The following table gives the distance to the site's neighbours and density of states near the Fermi level of 10 point defects in crystals that contain indium. The values are results of PBEsol calculations carried out in VASP.

```
crystal   crystal structure                                           defect  mean distance to neighbours (Å)  DOS within 0.4 eV of the Fermi level (states/eV per atom)
LiInO                P4/mmm  25% Mg, −1.5% biaxial strain in the (001) plane                             2.04                                                       0.15
GaIn6BN8              P-42m                                         8.33% Sn                             2.08                                                       0.08
InBP2                   R3m                       Hg-doped, cell of 28 atoms                             2.46                                                       0.17
In2AsN                P-4m2                                           25% Si                             2.55                                                       0.25
In2SbN                P-4m2                        S-doped, cell of 32 atoms                             2.74                                                       0.37
In7Pt3                Im-3m                                         7.14% Hg                             2.83                                                       0.31
InAu3                  Pmmn                                         12.5% Cd                             2.93                                                       0.29
AlInAs2               P-3m1                                         12.5% Sn                             2.96                                                       0.37
InSb                  I-4m2    25% Hg, −1% biaxial strain in the (001) plane                             3.02                                                       0.43
CaIn2                  Cmcm  25% Pb, +1% biaxial strain in the (10-10) plane                             3.33                                                       0.41
```

The density of states near the Fermi level and the distance to the site's neighbours broadly go together: crystals whose density of states near the Fermi level is higher mostly have a larger distance to the site's neighbours. An exception is S-doped In2SbN: its density of states near the Fermi level is higher than that of InAu3 with 12.5% Cd (0.37 states/eV per atom against 0.29 states/eV per atom), yet its distance to the site's neighbours is smaller (2.74 Å against 2.93 Å). The highest density of states near the Fermi level belongs to InSb with 25% Hg (0.43 states/eV per atom) and the lowest to GaIn6BN8 with 8.33% Sn (0.08 states/eV per atom).